### Effective electron mass and minimum direct gap for a set of crystals that contain selenium

The table below lists the effective electron mass and minimum direct gap of 20 crystals that contain selenium, as calculated with r2SCAN in the unnamed code. The structural parameters on which these values rest were obtained in an earlier relaxation with PBEsol.

```
crystal       structure  electron mass (mₑ)  minimum direct gap (eV)
Mg5Se2S3            R3m               0.257                      3.5
Zn2SeS               Cm               0.162                      2.3
AlCuSe2            R-3m               0.354                      2.1
MgZn4Se4S           R3m               0.160                      2.1
Zn5TeSe2S2         Imm2               0.152                      1.7
Ga2Se3           P6_122               0.159                      1.7
ThCdSe3            Cmcm               0.299                      1.4
Sb4SeS5          P2_1/m               0.476                      1.4
Bi4SeS5          P2_1/m               0.384                      1.4
ZnCdSe2            P3m1               0.114                      1.3
ThZnSe3            Cmcm               0.291                      1.2
Cd10Se9S             Cm               0.102                      1.1
Al2GaInSe6           Cm               0.156                      1.1
Zn2TeSe              P2               0.105                      1.1
InCo4AuSe8        F-43m               0.449                      0.7
Pb3TeSeS           P3m1               0.149                      0.7
ZrHf3Se8           Amm2               0.473                      0.6
MgPb6Se7           R-3m               0.223                      0.6
ZnPb6Se7           R-3m               0.226                      0.5
Ge4Sn2Te3Se3         Cm               0.161                      0.4
```

The values of the minimum direct gap and of the effective electron mass appear largely unrelated in the present selection. Of all entries, the effective electron mass is largest for Sb4SeS5 and smallest for Cd10Se9S, the values being 0.476 mₑ and 0.102 mₑ respectively.

Such calculations leave open whether all of these crystals are accessible in practice. Some of them exist only as theoretical structures.